### Mean nearest-neighbour distance and surface energy for a set of films that contain arsenic

For 14 films that contain arsenic, the mean nearest-neighbour distance and surface energy were calculated with SevenNet-0, using SevenNet 0.13.0, and are given in the following table.

| crystal | crystal structure | film | mean nearest-neighbour distance (Å) | surface energy (J/m²) |
|---|---|---|---|---|
| In2AsN(11-20) | R3m | 5.8 Å | 2.280 | 0.337 |
| Ga4Sb3As(010) | Cm | 4.3 Å | 2.548 | 0.304 |
| AlGaSbAs(11-20) | P3m1 | 8.5 Å | 2.511 | 0.379 |
| In5AsP2N2(100) | I-4m2 | 3.9 Å | 2.280 | 0.450 |
| AlIn2SbAs2(010) | Imm2 | 8.6 Å | 2.609 | 0.402 |
| B2AsN(010) | Cm | 4.2 Å | 1.650 | 0.509 |
| Al4GaAs5(100) | Imm2 | 8.0 Å | 2.444 | 0.575 |
| Al2Ga3Sb2As3(100) | I-4m2 | 8.4 Å | 2.497 | 0.457 |
| TiAs(11-20) | P6_3/mmc | 5.5 Å | 2.485 | 1.252 |
| TaNbAsP(100) | Imm2 | 6.7 Å | 2.529 | 1.802 |
| ZnAsS(010) | Pnma | 7.4 Å | 2.351 | 0.313 |
| AlGa3AsP3(11-20) | R3m | 3.9 Å | 2.340 | 0.551 |
| AlGa2SbAs2(010) | Cm | 8.4 Å | 2.489 | 0.475 |
| TiRhAs(110) | half-Heusler | 6.2 Å | 2.467 | 1.133 |

The surface energy gives no reliable indication of the mean nearest-neighbour distance in this set. With respect to the mean nearest-neighbour distance, the extremes are AlIn2SbAs2(010) at 2.609 Å and B2AsN(010) at 1.650 Å.